Crystals that contain chlorine: minimum direct gap and refractive index

Here we collect 10 crystals that contain chlorine. For each, the minimum direct gap and refractive index were calculated with PBE+D3(BJ), using Quantum ESPRESSO. The crystal structures used here had been relaxed beforehand with PBEsol.

| crystal | minimum direct gap (eV) | long-wavelength refractive index |
|---|---|---|
| Li3Cl2F (I4/mmm) | 6.38 | 1.6 |
| CsCl (rock salt) | 5.09 | 1.6 |
| RbCl (rock salt) | 5.06 | 1.5 |
| KClO3 (R3m) | 5.06 | 1.6 |
| Na3Cl2F (I4/mmm) | 5.01 | 1.5 |
| LaClO (P4/nmm) | 4.10 | 2.1 |
| AgCl (rock salt) | 3.21 | 2.3 |
| Cs2TeCl6 (Fm-3m) | 2.84 | 1.8 |
| Rb2SnCl6 (Fm-3m) | 2.47 | 1.7 |
| AgCl (CsCl type) | 2.41 | 2.5 |

Crystals with a higher refractive index mostly have a smaller minimum direct gap, although this is a tendency rather than a strict rule. Not every pair follows this. Although Li3Cl2F has a higher refractive index than RbCl (1.6 against 1.5), its minimum direct gap is larger (6.38 eV against 5.06 eV).